The table below gives the elastic constant C44, elastic constant C13 and volume per atom of 14 crystals that contain arsenic, calculated with PET-MAD-S 1.6 in UPET 0.3.1.

```
crystal      structure  C44 (GPa)  C13 (GPa)  volume per atom (Å³)
Nb2AsP           P-6m2        162      114.4                  16.7
Al2BAs3           P3m1         48       40.3                  19.9
Ba2Cu2AsP        P-6m2         35       35.5                  24.2
ZnCdPb2As4         I-4         32       42.8                  28.2
Al2Ga2Sb3As       P3m1         27       25.1                  27.5
GaIn2As3          P3m1         26       31.7                  26.6
In2BAs2N          P3m1         24       60.6                  18.8
In2AsP            P3m1         23       33.6                  27.0
InAs          wurtzite         23       30.9                  28.4
In2SbAs            R3m         19       30.0                  31.6
K2Be2SbAs        P-6m2         18        8.3                  25.3
SiSnAs2          I-42d         16       32.5                  24.4
RbAsTe2         P4/mbm          7        7.7                  36.8
SnPbBiAs           R3m          7       21.2                  37.1
```

Averaged over the 3 crystals that contain phosphorus, the elastic constant C44 is 73 GPa, compared with 22 GPa for the remaining ones. As a rule, the crystals with a higher elastic constant C44 also have a higher elastic constant C13, though the rule is not strict. The tendency does not hold everywhere. Take Al2Ga2Sb3As and SiSnAs2: Al2Ga2Sb3As has the higher elastic constant C44, 27 GPa against 16 GPa, but its elastic constant C13 of 25.1 GPa is lower than the 32.5 GPa of SiSnAs2.